For 16 crystals of space group C222, the phonon-limited resistivity at 300 K, Debye temperature, electron–phonon coupling constant and density were computed at the PBEsol level with the unnamed plane-wave code. The results are collected in the table.

\begin{tabular}{lrrrr}
\hline
crystal & resistivity from phonons at 300 K (μΩ cm) & elastic Debye temperature (K) & electron–phonon coupling λ & density (g/cm³) \\
\hline
TiV2Si6 & 18.0 & 796 & 0.217 & 4.560 \\
NbV2Si6 & 42.4 & 754 & 0.345 & 5.097 \\
TiNb2Si6 & 14.9 & 707 & 0.243 & 5.226 \\
Ti2VSi4Ge2 & 15.0 & 668 & 0.222 & 5.369 \\
Ti2NbSi4Ge2 & 14.6 & 642 & 0.243 & 5.663 \\
Ti2MoSi4Ge2 & 17.7 & 647 & 0.236 & 5.875 \\
Ti2TaSi6 & 12.4 & 666 & 0.230 & 5.879 \\
Ti2TaSi4Ge2 & 13.9 & 592 & 0.241 & 6.795 \\
Ti2VGe6 & 20.6 & 512 & 0.261 & 7.151 \\
Ti2NbGe6 & 18.8 & 504 & 0.263 & 7.390 \\
TiTa2Si6 & 12.7 & 597 & 0.173 & 7.550 \\
Ti2TaGe6 & 17.7 & 475 & 0.264 & 8.452 \\
NbW2Si6 & 33.0 & 602 & 0.257 & 8.518 \\
Zr2TaGe6 & 18.4 & 444 & 0.307 & 8.699 \\
TaNb2Ge6 & 49.2 & 465 & 0.579 & 9.342 \\
TaW2Ge6 & 60.8 & 416 & 0.450 & 11.937 \\
\hline
\end{tabular}

The density is mostly lower where the Debye temperature is higher. Against this trend, the density of NbW2Si6 (8.518 g/cm³) is higher than that of Ti2VGe6 (7.151 g/cm³), even though the Debye temperature of NbW2Si6 (602 K) is higher than that of Ti2VGe6 (512 K).